# Calculated density of states near the Fermi level, surface energy and work function for films that contain hafnium

We ran PBE calculations in Quantum ESPRESSO for 9 films that contain hafnium. The table shows the resulting density of states near the Fermi level, surface energy and work function.

| crystal | crystal structure | film | DOS within 0.2 eV of the Fermi level (states/eV per atom) | surface energy (J/m²) | work function (eV) |
|---|---|---|---|---|---|
| SrHfZn2(110) | P4/mmm | 7.4 Å | 0.9 | 0.8 | 3.161 |
| HfTi2CN2(110) | I4/mmm | 8.9 Å | 0.3 | 1.2 | 3.035 |
| Hf3TiC2N2(110) | P4mm | 4.5 Å | 0.4 | 1.6 | 2.696 |
| HfMoP2(010) | Imm2 | 6.8 Å | 0.7 | 2.0 | 4.600 |
| Hf2CO(10-10) | R-3m | 3.8 Å | 0.5 | 2.2 | 3.388 |
| Zr2HfCN2(001) | Immm | 14.7 Å | 0.3 | 2.3 | 2.469 |
| ZrHfCo4Si4(010) | C2/m | 5.6 Å | 1.1 | 2.5 | 4.516 |
| HfCo2Si2(100) | I4/mmm | 5.6 Å | 1.1 | 2.6 | 4.541 |
| ZrHfTi2N4(11-20) | R-3m | 6.3 Å | 0.6 | 2.6 | 3.131 |

Compare the density of states near the Fermi level and work function columns. Mostly, where the density of states near the Fermi level is higher, the work function is larger too. Not all crystals follow it. ZrHfCo4Si4(010) has a higher density of states near the Fermi level than HfMoP2(010), 1.1 states/eV per atom versus 0.7 states/eV per atom. Its work function, however, is smaller: 4.516 eV versus 4.600 eV. 4 crystals in the table contain carbon. Their mean density of states near the Fermi level is 0.4 states/eV per atom. For the others, the mean is 0.9 states/eV per atom.